**Calculated values of maximum shift of a host atom, defect formation energy and maximum gap near the Fermi level: oxygen interstitials**

Calculated maximum shift of a host atom, defect formation energy and maximum gap near the Fermi level are given below for 10 oxygen interstitials. All values were obtained with LDA using VASP 6.6.1.

```
crystal    crystal structure                            defect  max. shift of a host atom (Å)  defect formation energy (eV)  max. gap near the Fermi level (eV)
Sc2AlN3                 Cmcm  O interstitial, cell of 25 atoms                           2.50                        -1.958                               0.283
WO3                  P-42_1m  O interstitial, cell of 33 atoms                           0.04                         3.323                               0.759
SrTiO3      cubic perovskite  O interstitial, cell of 41 atoms                           0.31                         3.576                               0.868
MgZn3O4                 P3m1  O interstitial, cell of 33 atoms                           0.85                         1.388                               1.040
Ga2AsP                 P-4m2  O interstitial, cell of 33 atoms                           0.49                        -1.831                               1.080
InAlN2                 I-42d  O interstitial, cell of 33 atoms                           0.62                         0.501                               1.158
Al3As2P                 P3m1  O interstitial, cell of 37 atoms                           0.51                        -2.580                               1.239
HfTiPb2O6               Pmm2  O interstitial, cell of 31 atoms                           0.72                         0.356                               1.405
TiO2                    Pbcn  O interstitial, cell of 25 atoms                           0.80                         6.811                               2.393
TaAlSi2O8              I-4m2  O interstitial, cell of 25 atoms                           0.50                         1.806                               3.170
```

Knowing the defect formation energy of a crystal in this set gives little indication of its maximum gap near the Fermi level.